**Calculated density of states near the Fermi level and work function of films with (010) faces**

We calculated the density of states near the Fermi level and work function of 10 films with (010) faces with PBEsol, using VASP, and collect the results in the table below. All calculations were performed on structures that had previously been relaxed with PBE.

| crystal | crystal structure | film | DOS within 0.2 eV of the Fermi level (states/eV per atom) | work function (eV) |
|---|---|---|---|---|
| CoNiSiGe(010) | Pmc2_1 | 5.9 Å | 0.54 | 4.362 |
| TiPtSi2(010) | Pmn2_1 | 11.3 Å | 0.76 | 4.040 |
| ZrTiSi2(010) | P2_1/m | 3.7 Å | 0.75 | 4.093 |
| WP2(010) | Cmc2_1 | 5.6 Å | 0.81 | 5.053 |
| NbW2Mo(010) | Imm2 | 6.8 Å | 1.00 | 4.808 |
| Zn2Ga9Sn(010) | – | 8 Å, Zn at the surface | 0.43 | 4.276 |
| VNiPt(010) | Imm2 | 7.3 Å | 1.31 | 4.648 |
| TaNbAsP(010) | Imm2 | 8.5 Å | 0.74 | 4.680 |
| VNi2(010) | Immm | 8.9 Å | 1.34 | 4.593 |
| Al3CoCuRu(010) | Amm2 | 6.2 Å | 0.64 | 4.855 |

- With a work function of 5.053 eV, WP2(010) stands at the upper end of the range, while TiPtSi2(010), at 4.040 eV, marks the lower end.
- The density of states near the Fermi level and the work function vary largely independently of one another in the present data.
- The mean work function is 4.165 eV among the 3 crystals that contain silicon and 4.702 eV among the remaining ones.